### Results for crystals of space group P-31m: density, shear modulus, bulk modulus and formation energy

The table below lists the density, shear modulus, bulk modulus and formation energy of 10 crystals of space group P-31m, all calculated with PBEsol in the unnamed plane-wave code.

```
crystal   density (g/cm³)  shear modulus (GPa)  bulk modulus (GPa)  formation energy (eV/atom)
MgPb2Br6             5.36                 11.2                  32                     -1.1738
MgZn5Te6             6.61                 10.5                  60                     -0.2399
MgNi5Te6             7.95                 30.0                  99                     -0.2236
CaIr2O6              7.58                 41.4                 103                     -1.3129
Ag2Pd7              11.84                 55.7                 183                     -0.0066
FeCo8Ni3             9.30                111.3                 235                      0.0112
Zr6C5N               6.84                139.5                 237                     -0.9428
V6CN2                6.18                141.4                 281                     -0.9396
Ta2N                15.89                157.1                 304                     -1.0526
Ni2Ir7              20.17                190.5                 350                      0.0443
```

There is a rough trend that the bulk modulus is higher where the shear modulus is higher. MgPb2Br6 and MgZn5Te6 go the other way. Although the shear modulus of MgPb2Br6 (11.2 GPa) is higher than that of MgZn5Te6 (10.5 GPa), the bulk modulus of MgPb2Br6 (32 GPa) is lower than that of MgZn5Te6 (60 GPa). Ni2Ir7 comes out with the highest shear modulus, at 190.5 GPa, while MgZn5Te6 has the lowest shear modulus, at 10.5 GPa. Looking at the 3 crystals that contain magnesium, their shear modulus averages 17.2 GPa. The other crystals average 119.6 GPa.